Calculated Poisson's ratio and elastic constant C44 of crystals that contain yttrium

Values of Poisson's ratio and elastic constant C44 were computed with r2SCAN in the unnamed plane-wave code for 9 crystals that contain yttrium. They are listed below.

```
crystal    structure  Poisson's ratio  C44 (GPa)
YPb3      Cu3Au type           0.4181      19.99
YMgAg          P-62m           0.3566      20.20
YIn        CsCl type           0.3320      48.61
YCd3           Fm-3m           0.3282      38.45
LuYCu2       Heusler           0.2879      39.66
Y4Se3           R-3m           0.2715      47.31
YAl2N3         P-3m1           0.2557     132.89
YZn2     cubic Laves           0.2553      49.36
YAl3      Cu3Au type           0.1707      69.82
```

There is a tendency for the Poisson's ratio to be lower in crystals whose elastic constant C44 is higher. This does not hold for YIn and LuYCu2: YIn has the higher elastic constant C44 of the two, 48.61 GPa compared with 39.66 GPa, while its Poisson's ratio of 0.3320 is higher than the 0.2879 of LuYCu2.